## Point defects in crystals that contain aluminium: density of states near the Fermi level, distance to the site's neighbours and change in volume per atom

The table covers 14 point defects in crystals that contain aluminium. Each row gives the density of states near the Fermi level, distance to the site's neighbours and change in volume per atom as calculated with PBEsol in VASP.

| crystal | crystal structure | defect | DOS within 0.4 eV of the Fermi level (states/eV per atom) | mean distance to neighbours (Å) | change in volume (%) |
|---|---|---|---|---|---|
| Al2CoNi | P4/mmm | 12.5% Pt | 0.55 | 2.542 | 1.9 |
| ZrAl6W | C2/m | 5.56% Sn, +1% biaxial strain in the (001) plane | 0.30 | 2.905 | 0.8 |
| YAlIr | Imma | 12.5% Zn | 0.62 | 2.656 | -0.3 |
| BaAl2In2 | Imm2 | 25% Si | 0.32 | 2.776 | -0.7 |
| Ti5Al2C3 | R-3m | 25% In | 0.35 | 3.029 | 1.6 |
| Al4Cu | I4/mmm | 12.5% Ge | 0.35 | 2.787 | 1.5 |
| TaAl3 | I4/mmm | Mo-doped, cell of 36 atoms | 0.21 | 2.798 | -0.6 |
| Li6AlCu | P-6m2 | 8.33% Ag | 0.36 | 2.787 | -2.9 |
| Zr2AlN | P6_3/mmc | 6.25% Hf | 0.37 | 2.207 | -0.4 |
| TaNb2Al12Mo | Pmmm | 4.17% Ge | 0.33 | 2.820 | -0.1 |
| AlFe3 | Cu3Au type | 4.17% Pd | 0.75 | 2.598 | 1.2 |
| MnAl4Ni3 | P4/mmm | 12.5% Ge | 0.45 | 2.468 | 0.3 |
| Ti3VAl2C2 | P3m1 | 12.5% N | 0.46 | 2.045 | -0.6 |
| ZnAl4Ni | I422 | Fe-doped, cell of 24 atoms | 0.40 | 2.511 | -0.2 |

The distance to the site's neighbours and the density of states near the Fermi level tend to move in opposite directions in this table. YAlIr with 12.5% Zn has a larger distance to the site's neighbours than Zr2AlN with 6.25% Hf (2.656 Å vs. 2.207 Å), yet the density of states near the Fermi level of YAlIr with 12.5% Zn is higher: 0.62 states/eV per atom vs. 0.37 states/eV per atom.